**The volume per atom and maximum zone-centre phonon frequency without LO shift of crystals of space group I-42d**

For this part of the work we calculated the volume per atom and maximum zone-centre phonon frequency without LO shift of 9 crystals of space group I-42d, using PET-OMat-S as implemented in UPET, and the results are collected in the table below. Unlike the other columns, the mean atomic mass was not calculated but taken from the formula of each crystal.

```
crystal,volume per atom (Å³),mean atomic mass (u),"max. phonon at Γ, no LO shift (cm⁻¹)"
AlAuTe2,30.892,120,291.66
InAuS2,24.860,94,290.06
SnSe2,34.569,92,230.17
GeSe2,29.986,77,280.48
CdSiAs2,24.817,73,368.12
ZnSnP2,23.211,62,342.34
MgSiAs2,24.113,51,376.73
GeS2,25.569,46,382.96
LiAlS2,20.100,25,426.03
```

Of all the entries, SnSe2 shows the largest volume per atom, namely 34.569 Å³, and LiAlS2 the smallest, namely 20.100 Å³. There is a general tendency for the volume per atom to be smaller where the maximum zone-centre phonon frequency without LO shift is higher, even if not every crystal follows it. This tendency does not hold everywhere. GeS2 has a higher maximum zone-centre phonon frequency without LO shift than ZnSnP2 (382.96 cm⁻¹ against 342.34 cm⁻¹), yet its volume per atom of 25.569 Å³ is larger than the 23.211 Å³ of ZnSnP2.